**Table of formation energy, mean nearest-neighbour distance and density for crystals of four elements**

The following entries cover 19 crystals of four elements. Their formation energy, mean nearest-neighbour distance and density are calculated values, obtained with PBEsol in VASP 6.6.1. Mean atomic masses are derived from the formulae, not from the calculations.

| crystal | structure | formation energy (eV/atom) | mean atomic mass (u) | mean nearest-neighbour distance (Å) | density (g/cm³) |
|---|---|---|---|---|---|
| MgZn2CdO4 | Ima2 | -1.6273 | 41 | 1.978 | 5.1 |
| Ba3MgSn4O12 | Pmm2 | -2.1850 | 55 | 2.143 | 6.6 |
| Ba2TiMoO6 | P4/mmm | -2.8798 | 51 | 2.156 | 6.7 |
| Nb4BCO2 | P-3m1 | -1.2527 | 53 | 2.205 | 7.7 |
| TiTaNbC3 | Imm2 | -0.7891 | 60 | 2.183 | 9.3 |
| TaNbW2O8 | Cmm2 | -2.3259 | 64 | 1.995 | 9.3 |
| Al4SbAs2P | I-4 | -0.3603 | 51 | 2.446 | 3.6 |
| Sn2Pb6Te5Se3 | Amm2 | -0.4035 | 147 | 3.076 | 7.9 |
| InAg6AuS4 | R-3 | 0.0360 | 91 | 2.548 | 7.7 |
| Cd2Hg6Se3S5 | P3m1 | -0.2739 | 114 | 2.570 | 7.1 |
| Ba3ZrSn2O9 | P-3m1 | -2.6942 | 59 | 2.241 | 6.8 |
| Sc5MnAl2C2 | I4/mmm | -0.4863 | 36 | 2.321 | 3.6 |
| TaNb3As2P2 | Cm | -0.8952 | 84 | 2.536 | 8.5 |
| Sr2Au3PdGe4 | C222 | -0.5795 | 116 | 2.722 | 9.4 |
| CaPb3Se2S2 | R-3m | -0.9085 | 110 | 2.952 | 6.9 |
| GaInSb2N4 | I-4 | 0.3686 | 61 | 2.076 | 6.4 |
| SiGe2SnO8 | P2/m | -1.9710 | 35 | 1.867 | 6.0 |
| Ti4AlInC2 | P-6m2 | -0.7517 | 45 | 2.307 | 5.2 |
| SrNb2PbO6 | P4/mmm | -2.5397 | 58 | 2.174 | 7.3 |

With a mean atomic mass of 60 u, TiTaNbC3 nearly matches Ba3ZrSn2O9 (59 u). Its density of 9.3 g/cm³, however, is clearly different from the 6.8 g/cm³ of Ba3ZrSn2O9. A higher mean atomic mass generally goes with a higher density in this table, with some exceptions.

Compared with TiTaNbC3, Cd2Hg6Se3S5 has the higher mean atomic mass (114 u against 60 u) and yet the lower density (7.1 g/cm³ against 9.3 g/cm³). The lower density of Cd2Hg6Se3S5 compared with TiTaNbC3, despite its heavier atoms, follows from its larger volume per atom: 26.615 Å³ as opposed to 10.648 Å³. Since density is mean atomic mass over volume per atom, the extra volume more than offsets the greater mass.